## Computed density of states near the Fermi level and Fermi velocity for a set of crystals of three elements

Listed below are 14 crystals of three elements together with their density of states near the Fermi level and Fermi velocity, as calculated with PBE in CP2K. Before these calculations, all structures were relaxed with PBEsol.

\begin{tabular}{lrrr}
\hline
crystal & structure & DOS within 0.2 eV of the Fermi level (states/eV per atom) & mean Fermi velocity (×10⁵ m/s) \\
\hline
AlCuAg2 & I-4m2 & 0.310 & 10.17 \\
CuPtTe2 & P4/mmm & 0.565 & 8.57 \\
HfTaC2 & R-3m & 0.270 & 7.67 \\
NbWMo2 & Cmmm & 0.446 & 7.51 \\
In2CoCu & P4/mmm & 0.338 & 6.72 \\
NbCrMo & P3m1 & 0.600 & 6.41 \\
AlInP2 & R-3m & 0.465 & 5.79 \\
VGe2B & R3m & 0.421 & 5.18 \\
PdIrSi2 & P4/mmm & 0.636 & 5.07 \\
TiIr2W & P4/mmm & 0.841 & 4.49 \\
Hf2HC & R-3m & 0.504 & 4.25 \\
TiGaCo2 & P4/mmm & 0.720 & 2.61 \\
Y2ZrNb & Pmm2 & 1.181 & 2.55 \\
ScVCd & I4mm & 0.769 & 2.53 \\
\hline
\end{tabular}

The density of states near the Fermi level is highest for Y2ZrNb (1.181 states/eV per atom) and lowest for HfTaC2 (0.270 states/eV per atom). The density of states near the Fermi level and the Fermi velocity broadly run against each other: where the density of states near the Fermi level is higher, the Fermi velocity is usually lower. One exception is CuPtTe2: its density of states near the Fermi level of 0.565 states/eV per atom is higher than that of VGe2B (0.421 states/eV per atom), but its Fermi velocity, 8.57 ×10⁵ m/s, is higher than the 5.18 ×10⁵ m/s of VGe2B.